Crystals that contain phosphorus, with Young's modulus and Debye temperature

Calculated Young's modulus and Debye temperature are tabulated for 18 crystals that contain phosphorus. Calculations were done with WC in SIESTA. Calculations like these leave open whether all of the crystals can be made. Some of them are only known on paper.

| crystal | Young's modulus (GPa) | elastic Debye temperature (K) |
|---|---|---|
| NbP (I4_1md) | 285.02 | 548.64 |
| AlP (zinc blende) | 115.66 | 534.13 |
| LiBeP (P4/nmm) | 114.84 | 681.46 |
| Ga4As3P (P-43m) | 109.22 | 349.39 |
| Al2AsP (R3m) | 106.81 | 441.68 |
| Al3InP4 (P-43m) | 105.57 | 437.55 |
| LiPSe2 (P4/mmm) | 101.26 | 377.37 |
| GaInP2 (P-4m2) | 98.82 | 344.73 |
| AlInP2 (P-4m2) | 97.00 | 374.31 |
| ZnAlPSe (R3m) | 95.64 | 369.40 |
| Ga3CuP2Se2 (P-4m2) | 95.38 | 332.58 |
| AlIn3P4 (P-43m) | 89.10 | 327.99 |
| InP (zinc blende) | 81.93 | 292.33 |
| Ga3CuP2Te2 (P-4m2) | 79.93 | 282.52 |
| CaCdPF (P4/nmm) | 78.81 | 322.66 |
| In2AsP (P3m1) | 74.06 | 260.69 |
| In6SbAs2P3 (P31m) | 68.76 | 246.89 |
| In3SbP2 (I-4m2) | 67.60 | 245.10 |

A higher Young's modulus mostly goes with a higher Debye temperature here. Against this trend, the Debye temperature of Ga4As3P (349.39 K) is lower than that of LiPSe2 (377.37 K), even though the Young's modulus of Ga4As3P (109.22 GPa) is higher than that of LiPSe2 (101.26 GPa). One more exception concerns GaInP2 and ZnAlPSe. The Young's modulus is higher for GaInP2 (98.82 GPa) than for ZnAlPSe (95.64 GPa), while the Debye temperature of GaInP2 (344.73 K) is lower than that of ZnAlPSe (369.40 K). Of all entries, NbP has the highest Young's modulus (285.02 GPa) and In3SbP2 the lowest (67.60 GPa).